Maximum gap near the Fermi level and maximum atomic spin moment for a set of point defects in crystals that contain sulfur

For 12 point defects in crystals that contain sulfur, the maximum gap near the Fermi level and maximum atomic spin moment were calculated with LDA using CP2K, and the results are collected in the following table. Prior to the calculations reported here, each structure was relaxed with PBE.

| crystal | crystal structure | defect | max. gap near the Fermi level (eV) | max. spin moment of an atom (μB) |
|---|---|---|---|---|
| Cd7Se2S5 | R3m | Cd vacancy (site 4 of 7), cell of 41 atoms | 0.442 | 0.00 |
| GaS | – | Ga-on-S antisite, sheet, cell of 36 atoms | 0.854 | 0.27 |
| NaBiS2 | R-3m | S-on-Bi antisite, cell of 28 atoms | 0.559 | 0.38 |
| CsGaS2 | C2/c | Cs interstitial, cell of 33 atoms | 1.770 | 0.42 |
| AlInHgSe2S2 | C2 | In vacancy, cell of 34 atoms | 0.546 | 0.44 |
| GeSnS2 | – | 25% Al, sheet | 0.472 | 0.53 |
| Rb2TeS | P3 | Bi-doped, cell of 36 atoms | 0.290 | 0.67 |
| Mg3Se2S | P3m1 | Sb-doped, cell of 24 atoms | 1.106 | 0.70 |
| Mg6ZnS7 | R-3m | S-on-Mg antisite (site 3 of 3), cell of 42 atoms | 0.369 | 1.04 |
| CaSO4 | F-43m | S vacancy, cell of 23 atoms | 2.299 | 1.45 |
| FeBiSO2 | P4mm | Fe-on-Bi antisite, cell of 30 atoms | 0.322 | 3.97 |
| MnS | I-4m2 | O interstitial, cell of 33 atoms | 0.573 | 4.38 |

The S vacancy in CaSO4 has the largest maximum gap near the Fermi level in the table, 2.299 eV, and Bi-doped Rb2TeS the smallest maximum gap near the Fermi level, 0.290 eV. As far as this table shows, the maximum gap near the Fermi level cannot be told from the maximum atomic spin moment.